## Table of density of states near the Fermi level and work function: films that contain titanium

The density of states near the Fermi level and work function below were calculated for 11 films that contain titanium with RPBE, using SIESTA. All crystal structures had first been relaxed with PBEsol.

| crystal | crystal structure | film | DOS within 0.2 eV of the Fermi level (states/eV per atom) | work function (eV) |
|---|---|---|---|---|
| TiTa(010) | Cmmm | 13.7 Å | 1.713 | 3.96 |
| Ti3Sn(0001) | P6_3/mmc | 9.4 Å | 1.459 | 3.80 |
| TiSi(001) | Pnma | 5.0 Å | 1.207 | 3.96 |
| TiAg(100) | P4/nmm | 5.7 Å | 1.060 | 3.09 |
| Ti3SeS2(010) | Cm | 8.2 Å | 0.795 | 3.24 |
| ZrTiNiSi3(010) | Amm2 | 7.4 Å | 0.698 | 3.84 |
| HfTiSi2(010) | Pmc2_1 | 10.2 Å | 0.681 | 3.54 |
| TiH2(110) | fluorite | 10.8 Å | 0.525 | 2.54 |
| Ti2CO(11-20) | R-3m | 7.5 Å | 0.462 | 2.70 |
| HfTiN2(10-10) | P-3m1 | 10.5 Å | 0.419 | 3.54 |
| HfTi2CN2(010) | Imm2 | 8.7 Å | 0.282 | 2.64 |

By and large, the crystals with the higher density of states near the Fermi level are also those with the larger work function. Against this tendency, the density of states near the Fermi level of TiAg(100) exceeds that of HfTiSi2(010) (1.060 states/eV per atom against 0.681 states/eV per atom), while its work function is smaller: 3.09 eV against 3.54 eV.